# Mean nearest-neighbour distance and minimum optical phonon frequency across crystals of space group I4mm

Here we have 13 crystals of space group I4mm, and the table gives their mean nearest-neighbour distance and minimum optical phonon frequency as we calculate them with SevenNet-l3i5 in SevenNet.

```
crystal,mean nearest-neighbour distance (Å),min. optical phonon at Γ (cm⁻¹)
CrW3O12,1.8262,-349.06
NbWO5,1.9189,-209.95
TiSnPb2O6,2.1128,-63.45
KLaTiO4,2.1257,-55.43
ZrSnPb2O6,2.1712,-86.60
HfSnPb2O6,2.1713,-84.65
HfNb2Mo2N5,2.1789,-184.72
TaNbMoC3,2.1955,-86.60
RbLaTiO4,2.2031,-133.55
InBiSeO2,2.4258,-47.93
TaNbSe5,2.4848,-57.29
TaNb3In2Ge4Sb2,2.7568,20.38
Zr4Ti4Ag3Hg,2.9099,31.95
```

When the minimum optical phonon frequency goes up, the mean nearest-neighbour distance mostly goes up with it. Compare KLaTiO4 with RbLaTiO4. With -55.43 cm⁻¹ against -133.55 cm⁻¹, KLaTiO4 has the higher minimum optical phonon frequency, yet its mean nearest-neighbour distance of 2.1257 Å comes out smaller than the 2.2031 Å we find for RbLaTiO4.

Zr4Ti4Ag3Hg has the highest minimum optical phonon frequency in the table, 31.95 cm⁻¹, and CrW3O12 has the lowest, -349.06 cm⁻¹. The minimum optical phonon frequency changes direction along this series, where only one element moves down its group: TiSnPb2O6 -63.45 cm⁻¹, ZrSnPb2O6 -86.60 cm⁻¹, HfSnPb2O6 -84.65 cm⁻¹. When a phonon frequency in the table shows up negative, read it as imaginary. An imaginary frequency means the crystal does not stay stable in this form.